The following table gives effective electron mass, effective hole mass and band gap for 14 crystals that contain oxygen. These are calculated values, obtained with CP2K 2026.2 at the LDA level.

```
crystal     structure  electron mass (mₑ)  hole mass (mₑ)  band gap (eV)
La2ZrZnO6         R-3               1.266            0.91            3.9
CaO         rock salt               0.506            0.78            3.4
In4SiSnO10       Amm2               0.225            2.82            1.3
ZrGe3O8          C2/m               0.328            1.53            2.1
Al3InO6            R3               0.383            2.25            3.7
YScB2O6           R-3               1.441            1.53            4.6
AlGaO3            R3c               0.348            1.45            4.0
SiGeSn2O8        Imm2               0.251            1.40            1.9
Ge3Sb2O9       P6_3/m               1.147            1.41            3.1
PbSb2O6         P-31m               0.396            0.65            1.6
AlBi3O6            R3               1.331            1.54            2.1
Mg3Cd2O5         Immm               0.250            1.46            1.3
MgZn2O3        Cmc2_1               0.226            0.70            1.4
MgSiO3           Pnma               0.440            1.41            6.0
```

On the whole, crystals with a larger band gap also have a larger effective electron mass. Compare AlGaO3 with AlBi3O6: band gap 4.0 eV against 2.1 eV, effective electron mass 0.348 mₑ against 1.331 mₑ. Here the larger band gap comes with a smaller effective electron mass, contrary to the tendency. MgSiO3 and La2ZrZnO6 should be flagged as well. In spite of the larger band gap of MgSiO3 (6.0 eV, compared with 3.9 eV for La2ZrZnO6), the effective electron mass of MgSiO3 is smaller, at 0.440 mₑ against 1.266 mₑ.